Each of the 7 crystals of space group P2_1/m in the table was calculated with r2SCAN in the unnamed code, and the columns give the lattice parameter c and static permittivity that came out.

\begin{tabular}{lrr}
\hline
crystal & c (Å) & static relative permittivity \\
\hline
Sc2Si2O7 & 7.0500 & 12.7 \\
Ge2SnN4 & 8.3394 & 11.2 \\
SiSn2N4 & 8.4455 & 11.1 \\
La2Si2O7 & 7.6144 & 10.8 \\
Lu2Si2O7 & 7.2552 & 9.5 \\
Y2Si2O7 & 7.3418 & 9.3 \\
Ge2SiN4 & 7.8988 & 8.7 \\
\hline
\end{tabular}

Sorted from the highest static permittivity to the lowest static permittivity, the list starts with Sc2Si2O7 at 12.7 and ends with Ge2SiN4 at 8.7. Knowing the static permittivity of a crystal in this table tells you little about its lattice parameter c. Along the series Sc2Si2O7 12.7, Y2Si2O7 9.3, La2Si2O7 10.8, only one element changes, moving down a group of the periodic table, but the static permittivity does not change in one direction throughout.